Calculated density of states near the Fermi level and work function of films with (0001) faces

The table lists density of states near the Fermi level and work function for 10 films with (0001) faces, all calculated with PBE in VASP 6.6.1. The crystal structures were relaxed beforehand with another method, PBEsol.

```json
[
  {"crystal": "Li3Ga2(0001)", "crystal structure": "R-3m", "film": "18.4 Å", "DOS within 0.2 eV of the Fermi level (states/eV per atom)": 0.4, "work function (eV)": 4.3},
  {"crystal": "CdAg3(0001)", "crystal structure": "P6_3/mmc", "film": "4.8 Å", "DOS within 0.2 eV of the Fermi level (states/eV per atom)": 0.4, "work function (eV)": 4.4},
  {"crystal": "Ti2O3(0001)", "crystal structure": "R-3c", "film": "4.6 Å", "DOS within 0.2 eV of the Fermi level (states/eV per atom)": 0.6, "work function (eV)": 3.3},
  {"crystal": "Ta5Si4Ge6(0001)", "crystal structure": "–", "film": "11 Å, Si at the surface", "DOS within 0.2 eV of the Fermi level (states/eV per atom)": 0.7, "work function (eV)": 4.3},
  {"crystal": "RbBa2Sn9(0001)", "crystal structure": "–", "film": "8 Å, Ba at the surface", "DOS within 0.2 eV of the Fermi level (states/eV per atom)": 1.0, "work function (eV)": 3.2},
  {"crystal": "GaRu3(0001)", "crystal structure": "P6_3/mmc", "film": "4.3 Å", "DOS within 0.2 eV of the Fermi level (states/eV per atom)": 1.1, "work function (eV)": 4.8},
  {"crystal": "Ni3S2(0001)", "crystal structure": "R32", "film": "4.7 Å", "DOS within 0.2 eV of the Fermi level (states/eV per atom)": 1.3, "work function (eV)": 5.3},
  {"crystal": "Ti(0001)", "crystal structure": "P6/mmm", "film": "6.5 Å", "DOS within 0.2 eV of the Fermi level (states/eV per atom)": 1.3, "work function (eV)": 3.3},
  {"crystal": "Ti3In(0001)", "crystal structure": "P6_3/mmc", "film": "9.5 Å", "DOS within 0.2 eV of the Fermi level (states/eV per atom)": 1.7, "work function (eV)": 4.2},
  {"crystal": "Pd2Rh3(0001)", "crystal structure": "–", "film": "11 Å, Pd at the surface", "DOS within 0.2 eV of the Fermi level (states/eV per atom)": 1.9, "work function (eV)": 5.1}
]
```

Comparing the work function with the density of states near the Fermi level row by row gives no clear pattern. The work function is largest for Ni3S2(0001) (5.3 eV) and smallest for RbBa2Sn9(0001) (3.2 eV).